### Table of mean nearest-neighbour distance, density of states near the Fermi level and surface energy for films that contain molybdenum

Mean nearest-neighbour distance, density of states near the Fermi level and surface energy of 13 films that contain molybdenum, from PBEsol calculations in the unnamed plane-wave code.

```
crystal         crystal structure    film  mean nearest-neighbour distance (Å)  DOS within 0.2 eV of the Fermi level (states/eV per atom)  surface energy (J/m²)
MoN(11-20)               P6_3/mmc   5.7 Å                                 2.07                                                        0.6                  2.611
WMo5(100)                    P2/m   8.1 Å                                 2.56                                                        0.8                  3.447
Ni4Mo(101)                   I4/m   8.9 Å                                 2.42                                                        1.1                  3.121
TiNi4Mo(110)                 C2/m  10.1 Å                                 2.45                                                        0.8                  2.910
HfMoN2(11-20)               P-6m2   8.9 Å                                 2.10                                                        0.6                  1.687
BaMo3Te3(0001)             P6_3/m   9.1 Å                                 2.78                                                        0.4                  0.818
TaMo3N4(10-10)              P-3m1   4.9 Å                                 2.06                                                        0.5                  1.516
WMoN2(110)                   Pmm2   7.0 Å                                 2.08                                                        0.6                  2.025
MoSiGe(110)                  I4mm   4.6 Å                                 2.51                                                        0.7                  2.108
NaMoO2(11-20)                R-3m   8.5 Å                                 2.10                                                        0.4                  1.263
IrMo(10-10)                  R-3m   4.7 Å                                 2.52                                                        0.9                  2.934
TiAl4Mo(001)                 C2/m  12.1 Å                                 2.64                                                        0.5                  1.854
W2Mo(10-10)             CdI2 type  11.6 Å                                 2.62                                                        0.7                  3.711
```

Crystals with a higher density of states near the Fermi level mostly have a higher surface energy. IrMo(10-10) and W2Mo(10-10) go against this. IrMo(10-10) has the higher density of states near the Fermi level (0.9 states/eV per atom against 0.7 states/eV per atom) but a lower surface energy (2.934 J/m² against 3.711 J/m²). W2Mo(10-10) has the highest surface energy (3.711 J/m²), and BaMo3Te3(0001) has the lowest surface energy (0.818 J/m²).